The table lists band gap, formation energy and effective hole mass for 9 crystals that contain bromine, calculated with PBEsol in GPAW. Unlike the other quantities, the mean atomic mass requires no calculation of the crystal. It is fixed by the formula.

```
crystal	structure	band gap (eV)	formation energy (eV/atom)	hole mass (mₑ)	mean atomic mass (u)
Cs5Br2Cl3	Cmmm	4.70	-1.9665	1.2	93.07
Cs2TiBr3Cl3	R3m	1.64	-1.8194	1.0	73.31
KNaBr2	P-3m1	4.10	-1.7432	1.1	55.47
CsPbBr3	Amm2	1.58	-1.4256	0.2	115.96
Rb2AgSbBr6	Fm-3m	0.60	-1.1689	0.3	88.00
Na2AgSbBr6	Fm-3m	0.55	-0.9304	0.3	75.50
Li2AgSbBr6	Fm-3m	0.54	-0.7926	0.3	72.29
Ga4Br7	R-3m	1.80	-0.7880	2.0	76.20
Zn2PBr	P2	0.39	-0.3856	0.4	60.41
```

Of all entries, Ga4Br7 has the largest effective hole mass, 2.0 mₑ, and CsPbBr3 the smallest, 0.2 mₑ. Crystals with a larger effective hole mass mostly have a larger band gap as well. Compare Zn2PBr (effective hole mass 0.4 mₑ, band gap 0.39 eV) with CsPbBr3 (effective hole mass 0.2 mₑ, band gap 1.58 eV). Here the crystal with the larger effective hole mass has the smaller band gap. Mean effective hole mass: 0.3 mₑ for the 3 crystals that contain antimony, 1.0 mₑ for the remaining crystals.

Measured band gaps are usually larger than those calculated with PBEsol.